Crystals that contain antimony: band gap, volume per atom and effective hole mass

The following band gap, volume per atom and effective hole mass of 16 crystals that contain antimony come from calculations I ran in SIESTA 5.4.2 with LDA.

```
crystal           structure  band gap (eV)  volume per atom (Å³)  hole mass (mₑ)
InSb2BrO4            P4/mmm            0.7                 15.33            0.66
TaFeSb         half-Heusler            0.8                 16.71            0.93
TaNbSbAsO10            Amm2            2.4                 15.28            1.72
NaLi2Sb              P6_3mc            0.8                 21.56            0.41
Be2SbI                 P3m1            0.6                 23.59            0.38
MgZnSi2Sb2As2            C2            0.4                 25.06            0.15
Al4Sb3As               P3m1            0.4                 27.11            0.23
InBi2SbS6               R3m            0.4                 23.40            0.43
TaV2SbO10                Pm            1.3                 12.67            2.03
Li3Sb              P6_3/mmc            0.3                 18.52            0.47
SnSb2O6                  R3            1.2                 14.58            2.20
ScBiSb2Te6               Pm            0.4                 31.09            0.10
AlGaSbP                P3m1            0.3                 23.99            0.16
BaCa2Sb2              P-3m1            1.3                 36.26            0.50
Al2Ga2SbP3               Pm            0.6                 21.95            0.21
AlGa4Sb2AsP2             Cm            0.5                 23.43            0.13
```

At the top end of effective hole mass is SnSb2O6 with 2.20 mₑ. At the bottom end is ScBiSb2Te6 with 0.10 mₑ. I see a general tendency for the volume per atom to decrease as the effective hole mass increases. BaCa2Sb2 and Al2Ga2SbP3 go against this: BaCa2Sb2 has the larger effective hole mass of the two (0.50 mₑ against 0.21 mₑ), yet its volume per atom is larger (36.26 Å³ against 21.95 Å³). Another case I noted: the effective hole mass of Al4Sb3As is larger than that of AlGa4Sb2AsP2 (0.23 mₑ and 0.13 mₑ), while its volume per atom, at 27.11 Å³, is larger than the 23.43 Å³ I obtained for AlGa4Sb2AsP2. The 4 crystals that contain oxygen have a mean effective hole mass of 1.65 mₑ, against 0.34 mₑ for the others.

The calculations do not establish that each of these crystals can be made, and some of them are purely hypothetical.